The table lists the density of states near the Fermi level, volume per atom and density of 9 crystals of space group Pm that contain phosphorus, calculated with PBEsol in VASP.

| crystal | DOS within 0.2 eV of the Fermi level (states/eV per atom) | volume per atom (Å³) | density (g/cm³) |
|---|---|---|---|
| Ga2In2SbP3 | 0.017 | 24.5 | 4.95 |
| Al4AsPN2 | 0.090 | 15.4 | 3.26 |
| Y2GaBP4 | 0.145 | 19.6 | 4.06 |
| In2B2AsP3 | 0.190 | 18.3 | 4.76 |
| Ta2NbPN2 | 0.241 | 13.1 | 10.83 |
| Zr4Al2SbP | 0.337 | 19.1 | 6.21 |
| Ta2NbAs2P | 0.426 | 17.6 | 10.00 |
| Ru3Mo3P2 | 0.715 | 14.0 | 9.66 |
| Cr3Ru3P2 | 0.842 | 12.4 | 8.72 |

Density of states near the Fermi level and volume per atom tend to run opposite ways: a higher density of states near the Fermi level mostly means a smaller volume per atom. The tendency fails for Zr4Al2SbP compared with Al4AsPN2: density of states near the Fermi level 0.337 states/eV per atom against 0.090 states/eV per atom, yet volume per atom 19.1 Å³ against 15.4 Å³, so its volume per atom is larger despite its higher density of states near the Fermi level. Ta2NbAs2P is also an exception: its density of states near the Fermi level is higher than that of Ta2NbPN2 (0.426 states/eV per atom against 0.241 states/eV per atom), yet its volume per atom, 17.6 Å³, is larger than the 13.1 Å³ of Ta2NbPN2.